Calculated density, band gap and volume per atom, crystals of three elements

The table covers 10 crystals of three elements. Their density, band gap and volume per atom were not measured but calculated, using LAK as implemented in VASP. Mean atomic masses were taken from the formulas, not from the calculations.

```
crystal,structure,density (g/cm³),mean atomic mass (u),band gap (eV),volume per atom (Å³)
TiMoN2,P-3m1,7.050,43,0.000,10.1
CrTeO6,P4/mmm,4.540,34,0.000,12.6
Al2CoRu,P4/mmm,7.017,53,0.000,12.7
HfWO4,P4/mmm,11.276,71,0.000,10.5
Ti2SiGe3,P2/c,6.037,57,0.000,15.7
Ag3AsO4,P-43n,6.275,58,0.273,15.3
B2SbAs,P-4m2,5.527,55,1.286,16.4
PbTiO3,cubic perovskite,8.034,61,2.196,12.5
TiSiO4,F-43m,1.871,23,4.559,20.7
Na2MoO4,spinel,3.715,29,4.841,13.1
```

Where the volume per atom was larger, the density was mostly lower. Not every pair followed it. Ag3AsO4 had a larger volume per atom than CrTeO6 (15.3 Å³ against 12.6 Å³), but a density of 6.275 g/cm³, which was higher than the 4.540 g/cm³ of CrTeO6. Ag3AsO4 is the denser of the two although it has the larger volume per atom. The reason is that its atoms are heavier on average, with a mean atomic mass of 58 u against 34 u for CrTeO6. Ti2SiGe3 compared with Na2MoO4 is an exception too. Although the volume per atom of Ti2SiGe3 is larger (15.7 Å³ against 13.1 Å³), its density is higher: 6.037 g/cm³ against 3.715 g/cm³. Since density is the mean atomic mass divided by the volume per atom, Ti2SiGe3 can be denser than Na2MoO4 despite its larger volume per atom. Its atoms are heavier on average: 57 u against 29 u. The largest volume per atom in the table belonged to TiSiO4 (20.7 Å³), the smallest to TiMoN2 (10.1 Å³).